This table brings together 11 crystals of space group P-43m that contain oxygen and reports their lattice parameter a and formation energy, which we compute with r2SCAN in the unnamed code.

| crystal | a (Å) | formation energy (eV/atom) |
|---|---|---|
| BeCu3O4 | 4.286 | -1.1039 |
| Zn3CdO4 | 4.678 | -1.4853 |
| Be4Se3O | 4.834 | -1.1646 |
| KLi7O4 | 4.918 | -1.6517 |
| ZnCd3O4 | 4.936 | -1.2650 |
| Hf3TiO8 | 5.048 | -3.6496 |
| ZrHf3O8 | 5.089 | -3.7312 |
| Hf3SnO8 | 5.099 | -3.2529 |
| Be4Te3O | 5.214 | -0.6566 |
| K5Li3O4 | 5.951 | -1.1341 |
| K7LiO4 | 6.223 | -1.1478 |

Of all entries, Be4Te3O shows the highest formation energy (-0.6566 eV/atom), while ZrHf3O8 shows the lowest (-3.7312 eV/atom). The lattice parameter a varies from crystal to crystal without any evident link to the formation energy. Be4Se3O and K7LiO4 have nearly the same formation energy, -1.1646 eV/atom and -1.1478 eV/atom, but their lattice parameter a differs clearly: 4.834 Å against 6.223 Å. A mean formation energy of -3.5446 eV/atom characterizes the 3 crystals that contain hafnium, while the remaining crystals average -1.2011 eV/atom.